**Calculated elastic constant C13 and maximum zone-centre phonon frequency without LO shift of crystals of four elements**

The table below lists the elastic constant C13 and maximum zone-centre phonon frequency without LO shift of 12 crystals of four elements, all calculated with RPBE in SIESTA.

| crystal | structure | C13 (GPa) | max. phonon at Γ, no LO shift (cm⁻¹) |
|---|---|---|---|
| CsLaNF | R3m | 18.56 | 397.5 |
| TaNbAg2O6 | R3 | 82.71 | 868.5 |
| GaInCu2O4 | P-3m1 | 78.34 | 657.0 |
| RbPb2PBr2 | P-6m2 | 15.60 | 196.8 |
| Ba6NaLiN2 | P-6m2 | 3.13 | 380.2 |
| TiCdSO2 | P4/mmm | 33.88 | 428.1 |
| MgCd3Se2S2 | P3m1 | 32.83 | 297.6 |
| Na2TaNbO6 | P4/mmm | 68.73 | 842.1 |
| AlGaInP3 | P3m1 | 32.85 | 421.7 |
| Mg2Zn3Cd2Se7 | R3m | 31.88 | 308.0 |
| Cs2TaNbO6 | P4/mmm | 79.25 | 615.4 |
| MgAlHC | P4/mmm | 41.31 | 879.5 |

In this set, no crystal exceeds TaNbAg2O6 in elastic constant C13 (82.71 GPa), and none falls below Ba6NaLiN2 (3.13 GPa). There is a general tendency for the maximum zone-centre phonon frequency without LO shift to be higher where the elastic constant C13 is higher.

The tendency breaks down for Cs2TaNbO6 and MgAlHC: Cs2TaNbO6 has the higher elastic constant C13 of the two (79.25 GPa against 41.31 GPa), yet its maximum zone-centre phonon frequency without LO shift (615.4 cm⁻¹) is lower than that of MgAlHC (879.5 cm⁻¹). The same kind of deviation appears for MgCd3Se2S2 relative to CsLaNF. Here MgCd3Se2S2 has the higher elastic constant C13, 32.83 GPa against 18.56 GPa, and yet a maximum zone-centre phonon frequency without LO shift of 297.6 cm⁻¹, which is lower than the value of 397.5 cm⁻¹ for CsLaNF.